The bulk modulus and formation energy of 9 crystals that contain tin were computed at the PET-MAD-S 1.6 level with UPET. The table below collects the results.

| crystal | bulk modulus (GPa) | formation energy (eV/atom) |
|---|---|---|
| Ge3SnSe8 (P-4) | 19.5 | -0.33 |
| Sn2SbI (P4/mmm) | 35.7 | 0.01 |
| Sc2Sn2Te5 (Cm) | 36.4 | -0.87 |
| NaSnP (P6_3mc) | 37.1 | -0.41 |
| Sn3Te2S (I4/mmm) | 41.4 | -0.28 |
| CuAg2Sn3 (R-3c) | 70.1 | 0.11 |
| Cu6SnPb (Pmm2) | 97.3 | 0.10 |
| Ag3Pd3Sn2 (Pmm2) | 107.1 | -0.21 |
| HfSnC2 (Cm) | 147.1 | 0.13 |

Crystals with a higher formation energy mostly had a higher bulk modulus as well. One exception was Ge3SnSe8: its formation energy was higher than that of Sc2Sn2Te5 (-0.33 eV/atom against -0.87 eV/atom), yet its bulk modulus was lower (19.5 GPa against 36.4 GPa). The calculated bulk modulus was highest for HfSnC2 (147.1 GPa) and lowest for Ge3SnSe8 (19.5 GPa).